### Crystals of space group C2/m that contain bismuth: band gaps

For 8 crystals of space group C2/m that contain bismuth, the band gaps are given in the following table. The values were obtained from calculations with LAK in VASP. The structures were not relaxed in these calculations. They had already been relaxed with PBEsol. The mean atomic mass is not calculated in the same way as the other columns. It is obtained from the formula alone.

\begin{tabular}{lrr}
\hline
crystal & mean atomic mass (u) & band gap (eV) \\
\hline
Bi & 208.98 & 0.00 \\
Au3SnBi2 & 187.93 & 0.00 \\
TlBiTeSe & 154.98 & 0.68 \\
Cs4NiPdBi4 & 153.27 & 0.37 \\
BaBiO3 & 78.86 & 0.29 \\
Li3Al2Bi2 & 70.39 & 0.00 \\
Li2ScBiS4 & 49.51 & 2.02 \\
NaTi2BiO6 & 42.37 & 3.25 \\
\hline
\end{tabular}

As a rule, crystals with a higher mean atomic mass are seen to have a smaller band gap, although there are exceptions. An exception to this tendency is formed by TlBiTeSe and Li3Al2Bi2. The mean atomic mass of TlBiTeSe is higher (154.98 u against 70.39 u), yet its band gap (0.68 eV) is larger than that of Li3Al2Bi2 (0.00 eV).